## Calculated lattice parameter a and density for crystals of space group Aea2

Below are 6 crystals of space group Aea2. Their lattice parameter a and density come from calculations with SevenNet-0, run in SevenNet. One column needs no calculation at all. The mean atomic mass comes straight from the chemical formula.

| crystal | a (Å) | density (g/cm³) | mean atomic mass (u) |
|---|---|---|---|
| WBi2O6 | 5.4946 | 8.870 | 77.53 |
| AuSi2Pb2 | 6.5568 | 9.476 | 133.51 |
| AuGe2Pb2 | 6.7270 | 10.106 | 151.33 |
| Ga2AuPb2 | 6.5348 | 9.989 | 150.16 |
| LaYTe2O2 | 6.1054 | 6.330 | 85.84 |
| AuSn2Sb2 | 6.5068 | 8.384 | 135.58 |

Sorting the rows by lattice parameter a reveals a pattern. Crystals whose lattice parameter a is larger tend to have a mean atomic mass that is higher, though not in every case. Not every pair fits. Compare AuSi2Pb2 (lattice parameter a 6.5568 Å, mean atomic mass 133.51 u) with Ga2AuPb2 (lattice parameter a 6.5348 Å, mean atomic mass 150.16 u). The lattice parameter a is larger for AuSi2Pb2, and yet the mean atomic mass is lower. Averaged over the 3 crystals that contain lead, the lattice parameter a is 6.6062 Å. Averaged over all other crystals, it is 6.0356 Å. AuGe2Pb2 has the largest lattice parameter a in the table, 6.7270 Å. At the other end, WBi2O6 has the smallest lattice parameter a, 5.4946 Å.